For 6 crystals that contain strontium, we calculated the band gap, maximum zone-centre phonon frequency without LO shift, birefringence and volume per atom with PBEsol in VASP 6.6.1, and the results are collected in the table below.

| crystal | structure | band gap (eV) | max. phonon at Γ, no LO shift (cm⁻¹) | birefringence, extraordinary less ordinary index | volume per atom (Å³) |
|---|---|---|---|---|---|
| Sr3NCl3 | Pm-3m | 1.1 | 240 | 0.0000 | 26.0 |
| Sr2CaTe3 | P-3m1 | 1.5 | 198 | 0.0035 | 34.5 |
| SrTiO3 | P4mm | 1.8 | 544 | -0.0321 | 11.8 |
| Sr2TaAlO6 | R-3 | 3.6 | 858 | -0.0002 | 11.8 |
| Sr2LaTaO6 | R-3 | 3.6 | 767 | -0.0241 | 15.0 |
| Sr2SiO4 | I4/mmm | 4.1 | 611 | -0.0105 | 11.9 |

There is a clear tendency for the maximum zone-centre phonon frequency without LO shift to be higher in crystals whose band gap is larger. Exceptions do occur. Sr2SiO4 has a larger band gap than Sr2TaAlO6 (4.1 eV against 3.6 eV), yet its maximum zone-centre phonon frequency without LO shift is lower (611 cm⁻¹ against 858 cm⁻¹). At 4.1 eV, the band gap of Sr2SiO4 is the largest in the table. That of Sr3NCl3, 1.1 eV, is the smallest.